Tabulated effective electron mass, effective hole mass and band gap of crystals of space group P-4m2

Listed below are 6 crystals of space group P-4m2 together with their effective electron mass, effective hole mass and band gap. These values were obtained from TASK calculations in GPAW. The geometries were taken from an earlier relaxation with PBE. The mean atomic mass listed in the table is obtained from the formula and not from the calculations.

```
crystal,electron mass (mₑ),mean atomic mass (u),hole mass (mₑ),band gap (eV)
GaAlSb2,0.1,85.1,0.147,1.1
Ti2NiPtSi2,1.0,67.6,0.800,0.7
GaAlAs2,0.2,61.6,0.219,1.9
Be2TeS,0.3,44.4,0.341,2.7
GaAlP2,0.4,39.7,0.313,2.4
GaAlN2,0.3,31.2,0.532,3.9
```

- The data indicate that mean atomic mass and band gap tend to move in opposite directions. A higher mean atomic mass is mostly accompanied by a smaller band gap.
- This does not hold for GaAlSb2 and Ti2NiPtSi2. The mean atomic mass is 85.1 u for GaAlSb2 and 67.6 u for Ti2NiPtSi2, whereas the band gap is 1.1 eV for GaAlSb2 and 0.7 eV for Ti2NiPtSi2, so that the band gap of GaAlSb2 is larger.
- A monotonic decrease in band gap is seen down the group in the series GaAlN2 3.9 eV, GaAlP2 2.4 eV, GaAlAs2 1.9 eV, GaAlSb2 1.1 eV.